The following table covers 8 crystals of space group Pm. The maximum zone-centre phonon frequency without LO shift and shear modulus given there were calculated in UPET with PET-MAD-S 1.6. The mean atomic mass follows from the formula alone and was not calculated. I should add that these calculations say nothing about whether every one of these crystals can be made. Some are known only on paper.

| crystal | max. phonon at Γ, no LO shift (cm⁻¹) | mean atomic mass (u) | shear modulus (GPa) |
|---|---|---|---|
| Ti3VB4 | 733.11 | 29.72 | 169.3 |
| ZrVSiGe | 396.69 | 60.72 | 78.0 |
| Ti3MoSi3Ge | 444.67 | 49.55 | 66.9 |
| Si5Ge7 | 484.65 | 54.07 | 45.8 |
| InBSbAs | 541.99 | 80.58 | 31.5 |
| Si7Sn9 | 438.07 | 79.06 | 28.6 |
| Al2GaInSb4 | 314.35 | 90.69 | 25.7 |
| Mg3In3Si2 | 288.71 | 59.19 | 13.1 |

Crystals with a higher shear modulus tend, on the whole, to have a higher maximum zone-centre phonon frequency without LO shift as well. This does not hold for ZrVSiGe and InBSbAs. The shear modulus of ZrVSiGe is higher, at 78.0 GPa against 31.5 GPa, but its maximum zone-centre phonon frequency without LO shift is lower, at 396.69 cm⁻¹ against 541.99 cm⁻¹. The shear modulus ranges from 13.1 GPa for Mg3In3Si2 to 169.3 GPa for Ti3VB4.